Gap between filled and empty levels and maximum atomic spin moment for a set of point defects in crystals that contain tin

The gap between filled and empty levels and maximum atomic spin moment of 15 point defects in crystals that contain tin were obtained from LAK calculations run in VASP 6.6.1, and the results are tabulated here. The crystal structures had been relaxed with r2SCAN before these calculations.

```
crystal    crystal structure                                      defect  gap between filled and empty levels (eV)  max. spin moment of an atom (μB)
ZnSnN2                   R3m                Zn vacancy, cell of 27 atoms                                     0.000                              0.41
CdSnO3                   R-3                  Bi-doped, cell of 40 atoms                                     0.000                              0.14
Ba2TiSnO6              Fm-3m                                     4.17% P                                     0.000                              0.35
Si2GeSnO8               Cmm2  Si vacancy (site 1 of 2), cell of 23 atoms                                     0.000                              0.60
Zr3Sn3N8                R-3m  Zr vacancy (6-fold site), cell of 27 atoms                                     0.000                              0.41
Hf2GeSnO6                  –           Nb-doped, sheet, cell of 30 atoms                                     0.000                              0.77
GeSn3O8                 Immm  Sn vacancy (site 2 of 2), cell of 23 atoms                                     0.067                              0.72
TiCd2SnO6                 R3  Cd vacancy (site 1 of 2), cell of 39 atoms                                     0.090                              0.38
BeSnAs2                I-42d                As vacancy, cell of 31 atoms                                     0.305                              0.14
SnS2                   I-42d                  Sb-doped, cell of 30 atoms                                     0.619                              0.14
CaSnO3                   R-3                  Bi-doped, cell of 40 atoms                                     0.631                              0.16
Sn2SeO3                 R-3m                   P-doped, cell of 24 atoms                                     0.790                              0.35
BaSnO3      cubic perovskite                                      25% Au                                     0.913                              0.50
KSn2Cl5               I4/mcm                                      25% In                                     1.013                              0.42
Ti3SnO8                 Immm                                     12.5% N                                     1.322                              0.61
```

Splitting the table into the 3 crystals that contain germanium and the rest gave mean maximum atomic spin moments of 0.70 μB and 0.33 μB. In this set of crystals, the gap between filled and empty levels gave no clear indication of the maximum atomic spin moment.